Calculated maximum atomic spin moments of crystals that contain chromium

Using PBE in SIESTA 5.4.2, I worked out the maximum atomic spin moments for 10 crystals that contain chromium, and these calculated values make up the table below. Prior to the calculations reported here, each structure was relaxed with PBEsol. The column for mean atomic mass follows from the formula alone and did not need any calculation.

```
crystal     structure  max. spin moment of an atom (μB)  mean atomic mass (u)
CrFeCo4Ge2       R-3m                              2.80                 61.10
Rb2KCrF6        Fm-3m                              2.74                 37.60
TiCrCN             Cm                              1.89                 31.47
HfTaCrN3         Imm2                              2.31                 75.58
Zr2HfCrF12       R-3m                              4.01                 40.06
HfCrCN             Cm                              2.04                 64.13
ZrTiCr2N4        Pmm2                              2.36                 37.39
Mn3Zn4Cr       P4/mmm                              3.05                 59.79
ZrCrN2          P-3m1                              2.25                 42.81
RbCrCuN2        P-4m2                              2.04                 45.80
```

The maximum atomic spin moment is largest for Zr2HfCrF12, at 4.01 μB, and smallest for TiCrCN, at 1.89 μB. I could not find a clear connection between the maximum atomic spin moment and the mean atomic mass in these results. If the table is split into the 6 crystals that contain nitrogen and the remainder, the mean maximum atomic spin moment is 2.15 μB for the first group and 3.15 μB for the second.